Using the unnamed code and rVV10, I worked out the density, Young's modulus and density of states near the Fermi level of 7 crystals that contain sulfur. The results are gathered in the table.

```
crystal	density (g/cm³)	Young's modulus (GPa)	DOS within 0.2 eV of the Fermi level (states/eV per atom)
TiSn2Se2S4 (C2/m)	4.5	47.9	0.2
SnS (NiAs type)	4.8	58.1	0.1
V2TeSe2S (P3m1)	5.4	48.9	0.6
TaSbS4 (P-6m2)	5.5	49.1	0.6
WSnSe2S2 (P3m1)	6.5	58.9	0.3
CdPbS2 (P4/mmm)	6.5	74.7	0.1
ReMoSeS3 (Pm)	6.7	71.1	0.5
```

The density and the Young's modulus largely move in step: the higher the one, the higher the other, as a rule. The tendency does not hold for V2TeSe2S compared with SnS. Although the density of V2TeSe2S is higher (5.4 g/cm³ against 4.8 g/cm³), its Young's modulus, 48.9 GPa, is lower than the 58.1 GPa of SnS. CdPbS2 has the highest Young's modulus here (74.7 GPa), while TiSn2Se2S4 sits at the other end with 47.9 GPa.

Whether each of these crystals can be made is not something these calculations reveal, and some of them are known only on paper.